**Calculated band gap, formation energy and density of crystals of space group P-3m1 that contain bromine**

Using VASP 6.6.1 at the PBEsol level, we calculated the band gap, formation energy and density of 8 crystals of space group P-3m1 that contain bromine. The table summarizes the results.

| crystal | band gap (eV) | formation energy (eV/atom) | density (g/cm³) |
|---|---|---|---|
| Li2CuBr3 | 2.04 | −1.167 | 4.545 |
| Cs3Br2Cl | 4.65 | −1.924 | 4.460 |
| Cs3SnPb2Br9 | 0.98 | −1.389 | 4.601 |
| Cs2CdHgBr6 | 1.83 | −1.270 | 5.154 |
| Cs2BrCl | 4.43 | −1.954 | 3.616 |
| Rb2LiRhBr6 | 1.36 | −1.350 | 4.309 |
| Cs2HfVBr6 | 0.00 | −1.406 | 5.393 |
| K2AgBr3 | 2.38 | −1.335 | 3.920 |

Crystals with a higher density tend to have a smaller band gap. Li2CuBr3 departs from this trend: its density of 4.545 g/cm³ exceeds the 4.309 g/cm³ of Rb2LiRhBr6, yet its band gap of 2.04 eV is larger than the 1.36 eV of Rb2LiRhBr6. A further exception is Cs3Br2Cl: its density is higher than that of K2AgBr3 (4.460 g/cm³ against 3.920 g/cm³), yet its band gap is larger (4.65 eV against 2.38 eV). The largest band gap belongs to Cs3Br2Cl (4.65 eV), the smallest to Cs2HfVBr6 (0.00 eV).